We take 12 crystals of space group P6/mmm and compare their density and volume per atom, calculated with RPBE using VASP. Unlike the other columns, the mean atomic mass is fixed by the formula rather than calculated.

| crystal | mean atomic mass (u) | density (g/cm³) | volume per atom (Å³) |
|---|---|---|---|
| Sc | 44.96 | 2.9 | 25.55 |
| W | 183.84 | 18.2 | 16.80 |
| Ni | 58.69 | 8.5 | 11.40 |
| Ag | 107.87 | 9.4 | 19.12 |
| Cu | 63.55 | 8.3 | 12.69 |
| Ru | 101.07 | 11.7 | 14.33 |
| Mn | 54.94 | 8.3 | 11.01 |
| Au | 196.97 | 17.3 | 18.89 |
| Hf | 178.49 | 13.0 | 22.81 |
| ScSi2 | 33.71 | 3.2 | 17.41 |
| Tl | 204.38 | 10.0 | 34.01 |
| Al | 26.98 | 2.6 | 17.51 |

The highest density belongs to W, at 18.2 g/cm³, and the lowest density to Al, at 2.6 g/cm³. Crystals with a higher density tend to have a higher mean atomic mass as well, though not in every case.

W breaks this: its density is higher than that of Tl, 18.2 g/cm³ against 10.0 g/cm³, yet its mean atomic mass is lower, 183.84 u against 204.38 u. Why is Tl less dense than W when its atoms are heavier? Density is mean atomic mass over volume per atom. The volume per atom of Tl is 34.01 Å³, against 16.80 Å³ for W, and that more than cancels the extra mass.